# Calculated band gaps of crystals that contain iodine

For 11 crystals that contain iodine we have calculated the band gaps with PBEsol, using Quantum ESPRESSO, and the results are collected in the following table. The structures used here are not relaxed with the present method but had been relaxed earlier with PBE. Unlike the other columns, the mean atomic mass is not calculated but follows from the formula alone.

| crystal | structure | band gap (eV) | mean atomic mass (u) |
|---|---|---|---|
| Rb2Au2I3Cl3 | Fmm2 | 0.56 | 105 |
| CdHgAsI | R3m | 0.00 | 129 |
| Cu2IF | Pmc2_1 | 1.07 | 68 |
| Li3AuI4 | I4/mmm | 0.00 | 91 |
| Pd8PI | P-4 | 0.00 | 101 |
| CaZnAsI | Pmm2 | 1.06 | 77 |
| Ag3SI | Pm-3m | 0.53 | 97 |
| CsSnI2Cl | Pmmm | 1.64 | 108 |
| Li4AgI5 | I4/mmm | 1.41 | 77 |
| NaPb2IO6 | Fm-3m | 2.56 | 66 |
| CsI | CsCl type | 3.52 | 130 |

In this set of crystals, knowing the band gap tells us little about the mean atomic mass. The two show no clear connection.